### Calculated maximum atomic spin moment and maximum gap near the Fermi level: point defects in crystals that contain tin

For 13 point defects in crystals that contain tin, we calculated the maximum atomic spin moment and maximum gap near the Fermi level with PBE, using GPAW. The results are collected in the table.

\begin{tabular}{lrrrr}
\hline
crystal & crystal structure & defect & max. spin moment of an atom (μB) & max. gap near the Fermi level (eV) \\
\hline
Si2Ge3SnN8 & Pm & Cu interstitial, cell of 29 atoms & 0.43 & 1.13 \\
GeSnO4 & Pmn2\_1 & Sn vacancy, cell of 23 atoms & 0.43 & 0.60 \\
SnO2 & P4\_2/mnm & Sn vacancy, cell of 23 atoms & 0.41 & 0.91 \\
GeSn3O8 & Immm & Sn vacancy (site 2 of 2), cell of 23 atoms & 0.37 & 0.74 \\
ZnCdSnO4 & Pmma & Zn vacancy, cell of 27 atoms & 0.31 & 0.63 \\
SnSiO4 & Cmmm & Ag-doped, cell of 24 atoms & 0.28 & 0.67 \\
SnPS3 & – & Ga-doped, sheet, cell of 30 atoms & 0.24 & 0.74 \\
Mg2SiSnN4 & I-4 & Mg vacancy (site 2 of 2), cell of 31 atoms & 0.18 & 0.85 \\
ZnCdSn2O6 & R3 & Cd vacancy, cell of 39 atoms & 0.13 & 1.25 \\
CdSnO3 & R32 & In-doped, cell of 30 atoms & 0.10 & 0.49 \\
Si3GeSn2N8 & C2 & In-doped, cell of 28 atoms & 0.10 & 1.18 \\
MgSnP2 & I-42d & P vacancy, cell of 31 atoms & 0.08 & 0.65 \\
SnSe2O6 & Pa-3 & In-doped, cell of 36 atoms & 0.04 & 2.70 \\
\hline
\end{tabular}

With 2.70 eV, the maximum gap near the Fermi level of In-doped SnSe2O6 is the largest in this table. The maximum gap near the Fermi level of In-doped CdSnO3, 0.49 eV, is the smallest. The maximum gap near the Fermi level does not follow the maximum atomic spin moment in any clear way here.